Data on crystals of two elements: Fermi velocity and volume per atom

Each of the 14 crystals of two elements below appears with its Fermi velocity and volume per atom, computed with PBE in VASP.

| crystal | structure | mean Fermi velocity (×10⁵ m/s) | volume per atom (Å³) |
|---|---|---|---|
| SnBi | CsCl type | 12.61 | 29.76 |
| PtSi | CsCl type | 9.17 | 14.58 |
| CuIr | P-3m1 | 4.00 | 13.58 |
| ErSb | rock salt | 0.79 | 30.44 |
| RuW3 | P2/m | 4.40 | 15.66 |
| MnFe3 | P-6m2 | 3.07 | 10.27 |
| IrRu2 | CdI2 type | 5.81 | 14.04 |
| RuRe | R-3m | 5.48 | 14.40 |
| CuIr | R-3m | 3.45 | 13.48 |
| NdO | P6_3/mmc | 0.79 | 18.89 |
| AlSb | Pmmn | 7.27 | 23.80 |
| In2Cu | C2/m | 10.81 | 21.61 |
| TaGa | P4/mmm | 6.15 | 16.69 |
| TiAl | I4_1/amd | 3.04 | 16.41 |

Among these crystals, the largest volume per atom belongs to ErSb, at 30.44 Å³, and the smallest to MnFe3, at 10.27 Å³. Between Fermi velocity and volume per atom, the table shows no evident trend.